# Calculated values of work function and density of states near the Fermi level for films with (11-20) faces

This table gives the work function and density of states near the Fermi level of 19 films with (11-20) faces. All values were calculated with LDA using CP2K. The structures used here are those obtained from an earlier relaxation with PBEsol.

| crystal | crystal structure | film | work function (eV) | DOS within 0.2 eV of the Fermi level (states/eV per atom) |
|---|---|---|---|---|
| MoB2(11-20) | R-3m | 9.0 Å | 5.3 | 0.4 |
| Si3C(11-20) | R3m | 4.9 Å | 5.2 | 0.4 |
| Si7C(11-20) | R3m | 5.5 Å | 5.1 | 0.2 |
| Ni2SbAs(11-20) | P-6m2 | 7.5 Å | 4.9 | 0.6 |
| NiCu(11-20) | R-3m | 6.2 Å | 4.8 | 1.2 |
| CdPbTe2(11-20) | R-3m | 6.6 Å | 4.8 | 0.3 |
| Si2C(11-20) | P3m1 | 8.0 Å | 4.8 | 0.2 |
| ZnNiSn2(11-20) | P-3m1 | 8.3 Å | 4.7 | 0.5 |
| CrMoCN(11-20) | P3m1 | 4.2 Å | 4.7 | 0.6 |
| CuAg(11-20) | P3m1 | 5.5 Å | 4.7 | 0.4 |
| TiP(11-20) | P6_3/mmc | 5.2 Å | 4.6 | 0.6 |
| TiAlBi2O6(11-20) | R-3 | 8.3 Å | 4.5 | 0.2 |
| AlNi(11-20) | P3m1 | 6.8 Å | 4.4 | 0.7 |
| ZrAs(11-20) | P6_3/mmc | 7.6 Å | 4.3 | 0.6 |
| AlBSbN(11-20) | R3m | 10.2 Å | 4.3 | 0.1 |
| Al6Ni(11-20) | R-3m | 7.0 Å | 4.2 | 0.4 |
| YAl2Ge2(11-20) | P-3m1 | 4.2 Å | 4.0 | 0.5 |
| Ti2VCN2(11-20) | P3m1 | 8.9 Å | 3.9 | 0.4 |
| Y2MgC2(11-20) | P-6m2 | 5.6 Å | 3.5 | 0.5 |

Of the crystals in the table, MoB2(11-20) has the largest work function (5.3 eV) and Y2MgC2(11-20) the smallest (3.5 eV). The density of states near the Fermi level and the work function do not appear to be related in any clear way here. The mean work function is 5.0 eV among the 3 crystals that contain silicon and 4.5 eV among the others.